## Single layers: band gap and effective hole mass

Listed below are 8 single layers with their band gap and effective hole mass, as computed with LDA in GPAW. These calculations used structures relaxed in advance with PBEsol.

```
crystal	band gap (eV)	hole mass (mₑ)
AgBiSb2Se6	0.42	0.16
AgBiP2Se6	1.31	0.87
Mo2Te2SeS	1.25	1.85
W3Se2S4	1.90	0.45
GeSnSb4Te8	0.52	0.35
GaIn2Sb3Se9	0.72	0.38
AgBiAs2Se6	0.61	0.20
As4Se3S3	1.71	0.54
```

Mo2Te2SeS has the largest effective hole mass in the table, 1.85 mₑ. The smallest value, 0.16 mₑ, belongs to AgBiSb2Se6. Crystals with a larger effective hole mass generally have a larger band gap as well. Contrary to this tendency, the band gap of Mo2Te2SeS (1.25 eV) is smaller than that of W3Se2S4 (1.90 eV), even though the effective hole mass of Mo2Te2SeS (1.85 mₑ) is larger than that of W3Se2S4 (0.45 mₑ). Among the crystals, the 3 that contain sulfur average 0.95 mₑ in effective hole mass, against 0.39 mₑ for the remainder.